# Computed band gaps of selected crystals of three elements

For 17 crystals of three elements, the band gaps given here were calculated with G0W0@PBE, using VASP. Before these calculations, the structures were relaxed with PBE. Unlike the other columns, the mean atomic mass comes from the formula alone and not from the calculations.

| crystal | structure | band gap (eV) | mean atomic mass (u) |
|---|---|---|---|
| Al2GaN3 | Immm | 3.8 | 27.6 |
| ScAlO3 | R3m | 6.2 | 24.0 |
| K4SnS4 | P-43m | 3.4 | 44.8 |
| ScBO3 | R-3c | 6.9 | 20.8 |
| Hf2As2S | P-3m1 | 0.5 | 107.8 |
| Cs5ICl4 | P4/mmm | 6.3 | 93.3 |
| Cs2IF | P4/mbm | 5.3 | 102.9 |
| Mg2PI | P3m1 | 3.0 | 51.6 |
| GaIn3O6 | R3 | 2.2 | 51.0 |
| NbAlO4 | P-4m2 | 3.5 | 30.6 |
| KNbO3 | Amm2 | 3.6 | 36.0 |
| TiPtGe | half-Heusler | 1.2 | 105.2 |
| Al4As3P | P3m1 | 2.3 | 45.5 |
| GeSnO3 | Amm2 | 2.1 | 47.9 |
| OsAsP | Pmn2_1 | 1.0 | 98.7 |
| NaHF2 | R-3m | 11.3 | 15.5 |
| NaNbO3 | R3m | 3.8 | 32.8 |

NaHF2 shows the largest band gap in the table (11.3 eV), while the smallest belongs to Hf2As2S (0.5 eV). The band gap and the mean atomic mass tend to move in opposite directions: a larger band gap usually comes with a lower mean atomic mass. For Cs5ICl4 (band gap 6.3 eV, mean atomic mass 93.3 u) and NbAlO4 (band gap 3.5 eV, mean atomic mass 30.6 u), the tendency fails: the larger band gap belongs to Cs5ICl4, yet its mean atomic mass is higher. Cs2IF and Al4As3P form a further exception. The band gap of Cs2IF is larger (5.3 eV versus 2.3 eV), while its mean atomic mass (102.9 u) is higher than that of Al4As3P (45.5 u). Although their band gaps are close (6.2 eV for ScAlO3, 6.3 eV for Cs5ICl4), the mean atomic masses of ScAlO3 and Cs5ICl4 differ clearly: 24.0 u against 93.3 u.